**Volume per atom and Young's modulus for crystals that contain niobium**

Below are the volume per atom and Young's modulus of 8 crystals that contain niobium. These were computed, not measured. We used PBE as run in GPAW 26.7.0. The mean atomic mass was not a result of the calculations. It followed from the formula.

```
crystal	structure	volume per atom (Å³)	Young's modulus (GPa)	mean atomic mass (u)
NbWMo2	Heusler	16.3	291.3	117
BaNbO3	cubic perovskite	14.0	231.6	56
Nb2MoB6	R-3m	9.1	465.1	39
NbAl	Cmmm	16.8	181.3	60
TaNb3P4	C2	16.0	286.8	73
TaNbTe8	P422	30.2	50.4	129
TaNbP2	P-6m2	16.0	299.2	84
NaNbSe2	P6_3/mmc	20.7	98.0	68
```

The Young's modulus was highest for Nb2MoB6 (465.1 GPa) and lowest for TaNbTe8 (50.4 GPa). A higher Young's modulus generally went with a smaller volume per atom. This was a tendency, not a strict rule. An exception appeared with NbWMo2. Its Young's modulus of 291.3 GPa exceeded the 231.6 GPa of BaNbO3. Its volume per atom of 16.3 Å³ was nonetheless larger than that of BaNbO3, which was 14.0 Å³.